Listed below are 13 crystals of space group Cm together with their shear modulus and volume per atom. These quantities were computed at the SevenNet-l3i5 level, and SevenNet was used for all calculations.

| crystal | shear modulus (GPa) | volume per atom (Å³) |
|---|---|---|
| La4B2NO4 | 46.0 | 14.555 |
| Al3Ga2InP6 | 38.7 | 21.648 |
| AlGa4Sb2As3 | 24.8 | 26.021 |
| Mg2SiSnO6 | 42.9 | 12.119 |
| Ga4In2As5P | 29.7 | 25.091 |
| BiSb5As6 | 12.2 | 28.296 |
| Al5GaPN5 | 76.2 | 12.035 |
| Mg2GeSnO6 | 46.5 | 12.242 |
| ScZr3Hf4Si4Ge4 | 55.5 | 18.162 |
| LaTi2SbO6 | 47.3 | 12.967 |
| Mg2ZnSi2GeP6 | 18.0 | 21.539 |
| AgSi2P3 | 25.7 | 19.351 |
| Zn3Cd2Te3Se2 | 16.8 | 29.590 |

Of all entries, Zn3Cd2Te3Se2 shows the largest volume per atom (29.590 Å³) and Al5GaPN5 the smallest (12.035 Å³). Crystals with a higher shear modulus tend to have a smaller volume per atom. This tendency does not hold for ScZr3Hf4Si4Ge4 and Mg2SiSnO6. Although ScZr3Hf4Si4Ge4 has the higher shear modulus of the two (55.5 GPa against 42.9 GPa), its volume per atom, 18.162 Å³, is larger than that of Mg2SiSnO6, 12.119 Å³. Likewise, Al3Ga2InP6 has a higher shear modulus than AgSi2P3 (38.7 GPa and 25.7 GPa, respectively), yet the volume per atom of Al3Ga2InP6 is larger (21.648 Å³ compared with 19.351 Å³). For the 4 crystals that contain oxygen, the volume per atom averages 12.971 Å³, against 22.415 Å³ for all other entries.